## Calculated longitudinal speed of sound, shear modulus and elastic constant C11 of crystals that contain platinum

The table lists the longitudinal speed of sound, shear modulus and elastic constant C11 of 6 crystals that contain platinum, all calculated with SevenNet-l3i5 in SevenNet.

```
crystal               longitudinal speed of sound (km/s)  shear modulus (GPa)  C11 (GPa)
Co2Ni5Pt (P4/mmm)                                   5.84                   96      386.0
MnFePt6 (Fm-3m)                                     4.55                   91      326.5
AuPt7 (Fm-3m)                                       3.81                   50      267.9
MnPt (P4/mmm)                                       4.40                   50      223.3
YPtSb (half-Heusler)                                4.02                   38      147.0
Zr2CuPt (P4/mmm)                                    4.07                   27      152.3
```

Crystals with a higher shear modulus mostly have a higher longitudinal speed of sound as well. AuPt7 and Zr2CuPt go against the tendency. With 50 GPa against 27 GPa, the shear modulus of AuPt7 is higher, while its longitudinal speed of sound, 3.81 km/s, is lower than that of Zr2CuPt, 4.07 km/s. Of all entries, Co2Ni5Pt shows the highest longitudinal speed of sound and AuPt7 the lowest longitudinal speed of sound.